### Computed values of lattice parameter c and volume per atom for crystals of the NiAs type that contain germanium

The table below lists the lattice parameter c and volume per atom of 7 crystals of the NiAs type that contain germanium, all of which I calculated with r2SCAN in GPAW 26.7.0.

```json
[
  {"crystal": "GeSn", "c (Å)": 6.794, "volume per atom (Å³)": 24.19},
  {"crystal": "GeS", "c (Å)": 6.705, "volume per atom (Å³)": 20.07},
  {"crystal": "GaGe", "c (Å)": 5.669, "volume per atom (Å³)": 19.44},
  {"crystal": "TiGe", "c (Å)": 6.387, "volume per atom (Å³)": 17.87},
  {"crystal": "SiGe", "c (Å)": 5.859, "volume per atom (Å³)": 17.85},
  {"crystal": "TaGe", "c (Å)": 8.159, "volume per atom (Å³)": 16.77},
  {"crystal": "RuGe", "c (Å)": 6.024, "volume per atom (Å³)": 15.35}
]
```

I also checked whether the lattice parameter c depends on the volume per atom, but the values in the table show no clear link. I found the largest volume per atom for GeSn, at 24.19 Å³, while the smallest belongs to RuGe, at 15.35 Å³.